Table of ionisation energy and electron affinity for films that contain antimony

The ionisation energy and electron affinity listed here for 14 films that contain antimony are calculated values (r2SCAN, VASP). Geometries come from an earlier relaxation with PBEsol.

```
crystal              crystal structure                     film  ionisation energy (eV)  electron affinity (eV)
AlGaSbAs(11-20)                    R3m                    6.3 Å                     5.1                    4.97
Al4GaSb5(100)                     Imm2                    6.5 Å                     5.0                    4.92
Sb2AsS2(110)                      C2/m                    3.7 Å                     5.0                    4.89
FeSbTe(001)                     P2_1/c                   11.7 Å                     4.7                    4.72
Be5Sn5Sb6As4(110)                    –  11 Å, As at the surface                     4.8                    4.66
Ga2In2SbAs3(11-20)                 R3m                    6.4 Å                     5.1                    4.59
AlInSbN(11-20)                    P3m1                    7.8 Å                     4.7                    4.58
Ga2In2SbAsN2(11-20)                  –   7 Å, Sb at the surface                     4.5                    4.30
Al4SbAs2P(11-20)                   R3m                    8.1 Å                     5.4                    4.25
AlGaInBiSb4(100)                   I-4                    6.4 Å                     5.0                    4.13
GaBSb2(11-20)                      R3m                    4.0 Å                     5.2                    4.10
Ga3SbAs2(100)                    I-4m2                   10.3 Å                     4.9                    4.07
Ga2SbAs(11-20)                     R3m                    4.2 Å                     5.2                    3.76
LaSb(110)                    rock salt                    9.1 Å                     3.6                    3.51
```

Here the ionisation energy gives no clear indication of the electron affinity. The highest ionisation energy belongs to Al4SbAs2P(11-20), at 5.4 eV, and the lowest ionisation energy to LaSb(110), at 3.6 eV.